We calculated the longitudinal speed of sound and Young's modulus of 14 crystals that contain platinum with SevenNet-0. The calculations used SevenNet 0.13.0. The table gives the results. Unlike the other columns, the mean atomic mass needs no calculation. The formula gives it.

\begin{tabular}{lrrr}
\hline
crystal & longitudinal speed of sound (km/s) & Young's modulus (GPa) & mean atomic mass (u) \\
\hline
PtSnSeS3 (Ima2) & 2.791 & 34.4 & 81.49 \\
ZrAu7Pt (Imm2) & 2.983 & 34.4 & 185.01 \\
GdPtBi (P4\_2/mmc) & 3.199 & 58.1 & 187.10 \\
FeNi2Pt12 (I4/m) & 3.854 & 123.8 & 167.61 \\
PdPt3 (Cu3Au type) & 3.894 & 136.2 & 172.91 \\
TaAg2Pt2 (Cm) & 3.981 & 125.5 & 157.37 \\
FeCoPt (Imm2) & 4.183 & 128.1 & 103.29 \\
Al2NiPt (I4/mmm) & 4.460 & 63.9 & 76.93 \\
NiPtSi (I-4m2) & 4.485 & 78.7 & 93.95 \\
Ni4Pt3IrSi8 (Pm) & 4.509 & 96.3 & 77.31 \\
Co2PdPt (C2/m) & 4.609 & 180.7 & 104.84 \\
CoPtSi (half-Heusler) & 4.849 & 120.0 & 94.03 \\
Ni6Pt2Si7Ge (Pm) & 5.024 & 102.9 & 63.22 \\
Fe2Co3Ni6Pt (Pm) & 5.253 & 156.0 & 69.64 \\
\hline
\end{tabular}

The longitudinal speed of sound largely runs against the mean atomic mass. Crystals with a higher mean atomic mass mostly show a lower longitudinal speed of sound. TaAg2Pt2 and PtSnSeS3 go against this trend. The mean atomic mass of TaAg2Pt2 is higher (157.37 u against 81.49 u). Yet its longitudinal speed of sound is higher: 3.981 km/s against 2.791 km/s. The mean longitudinal speed of sound is 4.723 km/s among the 4 crystals that contain cobalt and 3.918 km/s among the remaining ones.